This table gives calculated values of the mean nearest-neighbour distance and density for 13 crystals of space group R3m that contain sulfur. The calculations used CHGNet 0.3.0+D3(BJ) as implemented in the chgnet package.

```
crystal      mean nearest-neighbour distance (Å)  density (g/cm³)
In4Se3S                                     2.64            5.346
Hg2SeS                                      2.59            7.731
Cd2SeS                                      2.56            5.184
InS                                         2.54            4.665
WSeS                                        2.45            8.827
WMoSe2S2                                    2.45            7.455
Zn3Cd2Te2S3                                 2.44            5.147
MoS2                                        2.40            5.077
MgZnSeS                                     2.39            3.688
Al2SeS                                      2.38            3.156
Zn2SeS                                      2.36            4.764
ZnS                                         2.33            4.137
AlCuS2                                      2.22            3.559
```

- Of the crystals in the table, In4Se3S has the largest mean nearest-neighbour distance at 2.64 Å, and AlCuS2 has the smallest, at 2.22 Å.
- Crystals with a larger mean nearest-neighbour distance tend to have a higher density as well.
- One counterexample is In4Se3S, whose mean nearest-neighbour distance of 2.64 Å is larger than that of WSeS (2.45 Å), although its density, 5.346 g/cm³, is lower than the 8.827 g/cm³ of WSeS.